The table covers 9 films with (001) faces that contain silicon. Its columns give the electron affinity, ionisation energy and minimum direct gap, computed with PBE in GPAW 26.7.0. The structures were relaxed beforehand with PBEsol.

| crystal | crystal structure | film | electron affinity (eV) | ionisation energy (eV) | minimum direct gap (eV) |
|---|---|---|---|---|---|
| NaSi2(001) | P4_132 | 6.4 Å | 3.908 | 4.12 | 0.2 |
| Si3Ge(001) | P2/m | 13.4 Å, H-capped | 3.541 | 4.31 | 0.8 |
| SiGeSn(001) | C2/m | 5.3 Å, H-capped | 3.433 | 4.81 | 1.4 |
| Si(001) | diamond | 8.2 Å, H-capped | 3.538 | 5.10 | 1.6 |
| Si5Se2O8(001) | – | 9 Å, Se at the surface | 4.038 | 6.46 | 2.5 |
| ZnSiO3(001) | C2/m | 11.0 Å | 4.646 | 7.58 | 2.9 |
| Si5S2O8(001) | – | 9 Å, S at the surface | 4.127 | 7.06 | 3.0 |
| SiGeO4(001) | P2_1 | 7.0 Å | 5.044 | 8.06 | 3.0 |
| SiO2(001) | P4_12_12 | 5.3 Å | 4.124 | 7.66 | 3.6 |

- The minimum direct gap ranges from 0.2 eV for NaSi2(001) to 3.6 eV for SiO2(001).
- On the whole, a crystal with a higher ionisation energy also has a larger minimum direct gap. This is a tendency, not a law.
- ZnSiO3(001) is an exception. Its ionisation energy is higher than that of Si5S2O8(001) (7.58 eV against 7.06 eV). Yet its minimum direct gap is smaller: 2.9 eV against 3.0 eV.
- For the 5 crystals that contain oxygen, the minimum direct gap averages 3.0 eV. For all the others it averages 1.0 eV.